Calculated values of Fermi velocity and density of states near the Fermi level, crystals that contain copper

The table lists the Fermi velocity and density of states near the Fermi level of 11 crystals that contain copper, calculated with LDA in Quantum ESPRESSO. The calculations use geometries relaxed earlier with PBE. Mean atomic masses are taken from the chemical formulas, not from the calculations.

| crystal | mean Fermi velocity (×10⁵ m/s) | DOS within 0.2 eV of the Fermi level (states/eV per atom) | mean atomic mass (u) |
|---|---|---|---|
| MgCuO2 (P-6m2) | 2.9 | 0.460 | 30.0 |
| Cu2Pt (I4/mmm) | 7.6 | 0.389 | 107.4 |
| ZnCuO2 (P-4m2) | 1.8 | 0.703 | 40.2 |
| Al2CoCu (P4/mmm) | 4.5 | 0.519 | 44.1 |
| CuS (P4_2/mmc) | 6.3 | 0.389 | 47.8 |
| LaCuAg (P-6m2) | 4.9 | 0.707 | 103.4 |
| Mg2CuAg (P4/mmm) | 11.1 | 0.296 | 55.0 |
| Ni2CuRu (P-6m2) | 3.1 | 1.115 | 70.5 |
| AlCoCu (half-Heusler) | 2.7 | 0.998 | 49.8 |
| NiCuRh (P3m1) | 2.8 | 1.269 | 75.0 |
| AlNiCu (Imm2) | 6.2 | 0.478 | 49.7 |

Crystals with a higher Fermi velocity tend to have a lower density of states near the Fermi level, though not without exception. Compare LaCuAg and MgCuO2: the Fermi velocity is 4.9 ×10⁵ m/s for LaCuAg and 2.9 ×10⁵ m/s for MgCuO2, so LaCuAg has the higher Fermi velocity. Its density of states near the Fermi level is nevertheless higher, at 0.707 states/eV per atom against 0.460 states/eV per atom. Of the crystals in the table, Mg2CuAg has the highest Fermi velocity, at 11.1 ×10⁵ m/s, and ZnCuO2 has the lowest Fermi velocity, at 1.8 ×10⁵ m/s.